The table lists ionisation energy, band gap and electron affinity for 11 films with (001) faces. All values were calculated with PBEsol in Quantum ESPRESSO.

\begin{tabular}{lrrrrr}
\hline
crystal & crystal structure & film & ionisation energy (eV) & band gap (eV) & electron affinity (eV) \\
\hline
Zr3Si3Se4O8(001) & – & 8 Å, Se at the surface & 4.771 & 0.273 & 4.50 \\
Ti5Se2O8(001) & – & 12 Å, Se at the surface & 6.192 & 0.448 & 5.74 \\
Ti3Se2O4(001) & – & 7 Å, Se at the surface & 6.201 & 0.622 & 5.58 \\
MgZnO2(001) & – & 11 Å, Zn at the surface & 4.550 & 1.430 & 3.12 \\
InCl(001) & – & 9 Å, In at the surface & 5.144 & 1.707 & 3.44 \\
SiO2(001) & C2/c & 13.7 Å & 6.759 & 2.034 & 4.73 \\
C(001) & Ia-3 & 8.9 Å, H-capped & 3.423 & 2.477 & 0.95 \\
HfTiO4(001) & C2/m & 14.4 Å & 6.220 & 2.702 & 3.52 \\
MgS(001) & rock salt & 7.8 Å & 5.580 & 2.742 & 2.84 \\
CsI(001) & rock salt & 7.6 Å & 5.483 & 4.007 & 1.48 \\
SrWO4(001) & I4\_1/a & 5.9 Å & 7.083 & 4.469 & 2.61 \\
\hline
\end{tabular}

At the top for electron affinity stands Ti5Se2O8(001), with 5.74 eV. At the bottom stands C(001), with 0.95 eV. Crystals with a larger electron affinity tend to have a smaller band gap.

Ti3Se2O4(001) breaks the tendency. With 5.58 eV, its electron affinity is larger than the 4.50 eV of Zr3Si3Se4O8(001). Its band gap of 0.622 eV is larger than the 0.273 eV of Zr3Si3Se4O8(001). SiO2(001) and MgZnO2(001) are another exception. SiO2(001) has the larger electron affinity, 4.73 eV against 3.12 eV. Yet its band gap is larger, 2.034 eV against 1.430 eV. The mean electron affinity is 5.27 eV for the 3 crystals that contain selenium, and 2.84 eV for the rest.